# Band gap and ionisation energy for a set of films with (110) faces

The band gap and ionisation energy of 8 films with (110) faces were calculated with SIESTA 5.4.2 at the revPBE level and are collected in the table.

| crystal | crystal structure | film | band gap (eV) | ionisation energy (eV) |
|---|---|---|---|---|
| TiO2(110) | C2/m | 10.7 Å | 2.725 | 7.09 |
| CdBiS2Br(110) | C2/m | 7.8 Å | 2.019 | 6.08 |
| BP(110) | zinc blende | 9.6 Å | 0.641 | 5.53 |
| BeTe(110) | zinc blende | 17.8 Å | 1.681 | 5.20 |
| CuInS2(110) | I-42d | 7.9 Å | 0.798 | 5.11 |
| Ga2AsP(110) | – | 8 Å, P at the surface | 1.112 | 4.89 |
| GaAs(110) | – | 8 Å, As at the surface | 1.061 | 4.65 |
| Ga2SbAs(110) | – | 8 Å, Sb at the surface | 0.538 | 3.97 |

Of these crystals, TiO2(110) has the largest band gap, at 2.725 eV, whilst Ga2SbAs(110) has the smallest band gap, at 0.538 eV. In most cases a crystal with a larger band gap also has a higher ionisation energy. One exception is Ga2AsP(110), whose band gap of 1.112 eV is larger than the 0.641 eV of BP(110), whilst its ionisation energy, 4.89 eV, is lower than 5.53 eV. Averaged over the 3 crystals that contain gallium, the band gap is 0.904 eV. For the others it is 1.573 eV.